Maximum atomic spin moment and band gap of single layers

This table covers 10 single layers. For each crystal it gives the maximum atomic spin moment and band gap. The values come from calculations with HSE06 in the unnamed code. The structures used here come from an earlier relaxation with rVV10.

| crystal | max. spin moment of an atom (μB) | band gap (eV) |
|---|---|---|
| CoCl2 | 2.7 | 4.2 |
| TiGaCl6 | 0.8 | 2.2 |
| MnCl3 | 3.7 | 2.0 |
| MnCrAl2Cl4O4 | 3.4 | 1.9 |
| MnFeH4O4 | 4.3 | 1.7 |
| VNi3Te8 | 1.9 | 0.0 |
| CrSe2 | 2.9 | 0.0 |
| CrTe2 | 3.2 | 0.0 |
| CrGa2S4 | 3.5 | 0.0 |
| TiVP2Te6 | 2.5 | 0.0 |

There is no clear link between the band gap and the maximum atomic spin moment in this set. 4 crystals in the table contain chlorine. Their mean band gap is 2.6 eV. The mean for the others is 0.3 eV.